Elemental crystals: calculated bulk modulus and Debye temperature

We calculate the bulk modulus and Debye temperature of 9 elemental crystals with PBEsol, using GPAW 26.7.0, and collect the results in the table below.

```
crystal  structure  bulk modulus (GPa)  elastic Debye temperature (K)
Rb             hcp                 3.0                          50.17
Mg             fcc                36.9                         346.44
Mg        P6_3/mmc                37.0                         380.66
Mg            C2/m                37.2                         394.86
Mg             hcp                38.1                         393.65
Si            Cmcm                81.5                         550.05
Si        P6_3/mmc                93.7                         618.64
Si        I4_1/amd               117.9                         544.40
Mo             bcc               278.6                         464.72
```

The Debye temperature is highest for Si (P6_3/mmc), at 618.64 K, and lowest for Rb, at 50.17 K. You can see a tendency for the Debye temperature to be higher where the bulk modulus is higher.

Compare Mo and Si (Cmcm): the bulk modulus is 278.6 GPa for Mo and 81.5 GPa for Si (Cmcm), while the Debye temperature is 464.72 K and 550.05 K. So Mo has the higher bulk modulus but a lower Debye temperature. Averaged over the 3 crystals that contain silicon, the Debye temperature comes to 571.03 K. The other crystals give a mean of 338.42 K.